The following data cover 15 crystals of space group Cm. For each crystal they give the effective electron mass, formation energy and band gap, calculated with rev-vdW-DF2 in VASP 6.6.1.

| crystal | electron mass (mₑ) | formation energy (eV/atom) | band gap (eV) |
|---|---|---|---|
| Ga4Te2SeS | 0.162 | -0.4403 | 0.4 |
| HfSn2SeS5 | 0.570 | -0.8338 | 0.4 |
| Ga7InSe8 | 0.089 | -0.5460 | 0.5 |
| BiSbTe2S | 0.181 | -0.2263 | 0.5 |
| Mo4Te7S | 0.614 | -0.3348 | 0.5 |
| Pb4TeSe2S | 0.152 | -0.4903 | 0.6 |
| ZnSn7S8 | 0.392 | -0.5530 | 0.6 |
| Ge8Se7S | 0.239 | -0.2651 | 0.7 |
| GaB5P2N4 | 0.888 | -0.3570 | 0.7 |
| Ge3Pb5O8 | 0.620 | -1.1907 | 0.8 |
| Ga6Se5S | 0.112 | -0.5908 | 0.8 |
| Sn7PbO8 | 0.369 | -1.3179 | 1.2 |
| MgGeO2 | 0.844 | -1.9647 | 1.4 |
| Ba2CuAgO3 | 0.791 | -1.7522 | 1.6 |
| ZnSnO2 | 0.635 | -1.3710 | 1.7 |

In most cases, a larger band gap goes with a lower formation energy. A counterexample is found in Ge8Se7S and HfSn2SeS5. With 0.7 eV against 0.4 eV, Ge8Se7S has the larger band gap. With -0.2651 eV/atom against -0.8338 eV/atom, its formation energy is still higher than that of HfSn2SeS5. Of the crystals listed, BiSbTe2S has the highest formation energy, at -0.2263 eV/atom. The lowest formation energy belongs to MgGeO2, at -1.9647 eV/atom.